## Computed change in volume per atom, maximum gap near the Fermi level and distance to the site's neighbours for point defects in crystals that contain sulfur

We calculated the change in volume per atom, maximum gap near the Fermi level and distance to the site's neighbours of 13 point defects in crystals that contain sulfur with r2SCAN in the unnamed plane-wave code and list the results below.

```
crystal      crystal structure                      defect  change in volume (%)  max. gap near the Fermi level (eV)  mean distance to neighbours (Å)
Mg2Zn3S5                   R3m                      20% Br                   9.3                               1.630                           2.8101
Zn5Be2Se3S4                R3m   I-doped, cell of 42 atoms                   1.3                               2.069                           2.7870
LaGaS2O                   Pbcm   P-doped, cell of 40 atoms                   3.6                               1.663                           2.2551
ZnCd2S3                   Imm2   P-doped, cell of 30 atoms                   0.2                               1.230                           2.4589
GeSnSeS3                  C2/m  Br-doped, cell of 24 atoms                   1.8                               0.408                           2.8834
BaLaAlS4                P2_1/m  Si-doped, cell of 28 atoms                  -1.1                               2.200                           2.1217
MgCdSeS                   Pmm2  Te-doped, cell of 32 atoms                   1.5                               2.005                           2.7578
Pb4TeSeS2                  R3m  As-doped, cell of 32 atoms                  -0.9                               0.496                           2.9939
MgZn2CdS4                 P3m1  Al-doped, cell of 32 atoms                  -0.4                               2.528                           2.2832
Cd3SeS2                   Imm2  Te-doped, cell of 30 atoms                   2.2                               1.262                           2.7904
ZnCdSeS                   Pmm2  As-doped, cell of 32 atoms                   0.7                               1.332                           2.4911
Sn2PbSe2S                 P3m1  Sb-doped, cell of 24 atoms                   0.5                               0.201                           2.9284
Ga2Se2S                   Imm2  As-doped, cell of 45 atoms                  -0.3                               1.855                           2.4130
```

Among these crystals, the maximum gap near the Fermi level is largest for Al-doped MgZn2CdS4 (2.528 eV) and smallest for Sb-doped Sn2PbSe2S (0.201 eV). Crystals with a larger maximum gap near the Fermi level tend to have a smaller distance to the site's neighbours. Mg2Zn3S5 with 20% Br is an exception: its maximum gap near the Fermi level is larger than that of P-doped ZnCd2S3 (1.630 eV against 1.230 eV), yet its distance to the site's neighbours is larger (2.8101 Å against 2.4589 Å). I-doped Zn5Be2Se3S4 and P-doped LaGaS2O also break the trend: the maximum gap near the Fermi level of I-doped Zn5Be2Se3S4 is larger, at 2.069 eV compared with 1.663 eV, yet its distance to the site's neighbours is larger, at 2.7870 Å compared with 2.2551 Å. Of the crystals listed, 3 contain magnesium. Their maximum gap near the Fermi level averages 2.054 eV, that of the others 1.272 eV.